Table of band gaps for crystals that contain potassium

Using Quantum ESPRESSO and r2SCAN, we calculated the band gaps for 10 crystals that contain potassium, and the table shows the results. The structures themselves were not relaxed in these calculations. That step had been done earlier with PBEsol. The mean atomic mass is simply worked out from the formula, not calculated like the other properties.

```
crystal,band gap (eV),mean atomic mass (u)
RbKHg7 (P3m1),0.00,169.86
K2Hg7 (P-3m1),0.00,164.70
KHg (P-1),0.00,119.84
K2HgF4 (I4/mmm),2.34,50.68
RbKO (P4/nmm),1.99,46.85
K2Zn2O3 (P2_1/c),2.03,36.71
KNbO3 (P4mm),2.05,36.00
KNa (CsCl type),0.00,31.04
KHF2 (I4/mcm),7.93,19.53
KNaH2O2 (Pm),3.49,16.02
```

The mean atomic mass generally moves against the band gap. Crystals with a larger band gap mostly show a lower mean atomic mass, even if not all of them do. The trend does not hold for K2HgF4 and KNa. With 2.34 eV against 0.00 eV, K2HgF4 is the one whose band gap is larger, but its mean atomic mass is higher (50.68 u against 31.04 u). The 4 crystals that contain mercury have a mean band gap of 0.58 eV, compared with 2.92 eV for the rest.